The table below lists the lattice parameter a and density of 12 crystals of the Cu3Au type. All values were calculated with PBE in VASP.

| crystal | a (Å) | density (g/cm³) |
|---|---|---|
| TiC3 | 3.1984 | 4.3 |
| HgH3 | 3.2979 | 9.4 |
| AlNi3 | 3.5664 | 7.4 |
| CoRu3 | 3.7329 | 11.6 |
| B3Bi | 3.8356 | 7.1 |
| EuBe3 | 4.0405 | 4.5 |
| BaB3 | 4.1091 | 4.1 |
| Ta3Cr | 4.1376 | 13.9 |
| Zn3Cl | 4.3082 | 4.8 |
| Sb3Se | 4.6839 | 7.2 |
| Dy3Hf | 4.7424 | 10.4 |
| Cs3Si | 5.9965 | 3.3 |

The lattice parameter a ranges from 3.1984 Å for TiC3 to 5.9965 Å for Cs3Si. The lattice parameter a and the density appear to vary independently of each other within this set. With lattice parameters a of 4.1091 Å and 4.1376 Å, BaB3 and Ta3Cr are close in lattice parameter a. In density they are far apart, at 4.1 g/cm³ and 13.9 g/cm³.